**Electron affinity, minimum direct gap and ionisation energy of films with (010) faces**

For 12 films with (010) faces we have calculated the electron affinity, minimum direct gap and ionisation energy with r2SCAN+rVV10, and the runs were done in VASP 6.6.1. The results are tabulated below. The geometries used here come from an earlier relaxation with r2SCAN.

| crystal | crystal structure | film | electron affinity (eV) | minimum direct gap (eV) | ionisation energy (eV) |
|---|---|---|---|---|---|
| Si5Sn(010) | Imm2 | 17.8 Å, H-capped | 3.696 | 0.69 | 4.381 |
| ZnHg2Te3(010) | Imm2 | 6.9 Å | 3.949 | 1.27 | 5.218 |
| TiGeO4(010) | Cmmm | 12.9 Å | 6.432 | 1.70 | 8.134 |
| MgGeP2(010) | Pna2_1 | 16.3 Å | 4.048 | 1.88 | 5.673 |
| Ta2O5(010) | Pmmn | 19.5 Å | 4.426 | 2.38 | 5.872 |
| AlGaS3(010) | Cc | 12.8 Å | 4.173 | 2.54 | 6.712 |
| ZrO2(010) | P2_1/c | 5.2 Å | 1.393 | 2.60 | 3.993 |
| MgCd2C3N6(010) | C2/m | 15.5 Å | 2.507 | 2.68 | 5.075 |
| Bi2O3(010) | P2_1/c | 8.1 Å | 2.372 | 3.07 | 5.292 |
| ZrGeO4(010) | P2_1/c | 9.3 Å | 4.447 | 3.48 | 7.928 |
| SnSiO4(010) | P2_12_12 | 4.9 Å | 4.795 | 3.64 | 8.434 |
| KClO3(010) | P2_1/m | 11.2 Å | 1.289 | 5.73 | 7.022 |

On the whole, crystals with a higher ionisation energy also have a larger electron affinity. The tendency is not without exceptions. It does not hold for KClO3(010) against ZnHg2Te3(010): ionisation energy 7.022 eV against 5.218 eV, but electron affinity 1.289 eV against 3.949 eV, so the electron affinity of KClO3(010) is smaller. The largest electron affinity in the table belongs to TiGeO4(010) (6.432 eV), and the smallest to KClO3(010) (1.289 eV). Of the crystals listed, 3 contain germanium. Their mean electron affinity is 4.976 eV, whilst the others come to 3.178 eV.